## Table of band gap, electron affinity and ionisation energy: sheets that contain oxygen

Below are band gap, electron affinity and ionisation energy of 7 sheets that contain oxygen, all computed with HSE06@PBE in GPAW. The geometries come from an earlier relaxation with r2SCAN+D3(BJ).

```json
[
  {"crystal": "NbI2O", "form": "single layer", "band gap (eV)": 1.7, "electron affinity (eV)": 3.803, "ionisation energy (eV)": 5.51},
  {"crystal": "AgNO2", "form": "3 layers", "band gap (eV)": 2.3, "electron affinity (eV)": 5.049, "ionisation energy (eV)": 7.40},
  {"crystal": "MgCdH4O4", "form": "single layer", "band gap (eV)": 4.2, "electron affinity (eV)": 1.338, "ionisation energy (eV)": 5.51},
  {"crystal": "Mg2H2O3", "form": "single layer", "band gap (eV)": 4.3, "electron affinity (eV)": 0.860, "ionisation energy (eV)": 5.11},
  {"crystal": "TeSeO6", "form": "single layer", "band gap (eV)": 4.4, "electron affinity (eV)": 6.060, "ionisation energy (eV)": 10.51},
  {"crystal": "As2O3", "form": "single layer", "band gap (eV)": 5.3, "electron affinity (eV)": 1.472, "ionisation energy (eV)": 6.82},
  {"crystal": "LiHO", "form": "2 layers", "band gap (eV)": 5.6, "electron affinity (eV)": 0.859, "ionisation energy (eV)": 6.42}
]
```

Of all entries, TeSeO6 has the highest ionisation energy (10.51 eV) and Mg2H2O3 the lowest (5.11 eV). A higher ionisation energy tends to go with a larger electron affinity. Against this tendency, the ionisation energy of LiHO exceeds that of NbI2O (6.42 eV against 5.51 eV), while its electron affinity is smaller: 0.859 eV against 3.803 eV. Averaged over the 3 crystals that contain hydrogen, the ionisation energy is 5.68 eV. Over the remaining crystals it is 7.56 eV.